## Formation energy, isotopically pure lattice thermal conductivity at 300 K and maximum zone-centre phonon frequency without LO shift of crystals of three elements

For 10 crystals of three elements, the formation energy, isotopically pure lattice thermal conductivity at 300 K and maximum zone-centre phonon frequency without LO shift were calculated with r2SCAN using the unnamed code, and the results are given below. The mean atomic mass was not a result of the calculations. It followed directly from the formula.

```
crystal           formation energy (eV/atom)  lattice thermal conductivity at 300 K, single isotopes (W/(m K))  max. phonon at Γ, no LO shift (cm⁻¹)  mean atomic mass (u)
InCuTe2 (I-42d)                      -0.3664                                                               8.0                                 170.4                108.39
Ga4In3As7 (R3m)                      -0.3963                                                              16.2                                 271.6                 81.99
In5Sb3As2 (Imm2)                     -0.2888                                                              11.1                                 213.1                108.92
Al4Sb3As (Amm2)                      -0.3296                                                              43.4                                 355.6                 68.52
Ga5Sb3As2 (Imm2)                     -0.3009                                                              20.9                                 252.8                 86.37
Sr3SeS2 (P-3m1)                      -2.4470                                                               7.1                                 258.8                 67.66
Al7Sb6As (R3m)                       -0.3022                                                              38.0                                 358.5                 71.03
MgZn2O3 (Cmc2_1)                     -2.0457                                                              29.4                                 606.6                 33.84
Ga2InP3 (Imm2)                       -0.4603                                                              50.5                                 379.7                 57.86
AlIn4Sb5 (R3m)                       -0.2351                                                              12.1                                 311.1                109.51
```

The calculated isotopically pure lattice thermal conductivity at 300 K was highest for Ga2InP3 (50.5 W/(m K)) and lowest for Sr3SeS2 (7.1 W/(m K)). A higher maximum zone-centre phonon frequency without LO shift generally went together with a higher isotopically pure lattice thermal conductivity at 300 K. Sr3SeS2 was an exception when compared with In5Sb3As2. Its maximum zone-centre phonon frequency without LO shift was higher, 258.8 cm⁻¹ against 213.1 cm⁻¹, and yet its isotopically pure lattice thermal conductivity at 300 K was lower, 7.1 W/(m K) against 11.1 W/(m K).